# Tabulated band gap and mean nearest-neighbour distance for crystals of space group R3m

The table that follows gives calculated values of band gap and mean nearest-neighbour distance for 9 crystals of space group R3m. All calculations were run in VASP 6.6.1 with revTPSS.

| crystal | band gap (eV) | mean nearest-neighbour distance (Å) |
|---|---|---|
| In5Sb4As | 0.00 | 2.7769 |
| In5Sb4P | 0.00 | 2.7501 |
| Ga2SbP | 0.00 | 2.4402 |
| BePbAs2 | 0.00 | 2.4179 |
| BeSnAs2 | 0.18 | 2.3912 |
| ZnHgS2 | 0.50 | 2.3861 |
| BeGeAs2 | 0.00 | 2.3083 |
| ZrGe2SnO6 | 2.35 | 2.0053 |
| MgGaInO4 | 2.06 | 1.9955 |

Broadly speaking, mean nearest-neighbour distance and band gap move in opposite directions: the crystals whose mean nearest-neighbour distance is larger mostly show a smaller band gap. Counter to this trend, the mean nearest-neighbour distance of BeSnAs2 (2.3912 Å) is larger than that of BeGeAs2 (2.3083 Å), and yet the band gap of BeSnAs2 (0.18 eV) is larger than that of BeGeAs2 (0.00 eV).

Along BeGeAs2 2.3083 Å, BeSnAs2 2.3912 Å, BePbAs2 2.4179 Å, where only one element changes as one goes down its group, the mean nearest-neighbour distance grows from each member to the next. At the upper end of the mean nearest-neighbour distance values stands In5Sb4As with 2.7769 Å. The lower end is held by MgGaInO4, with 1.9955 Å.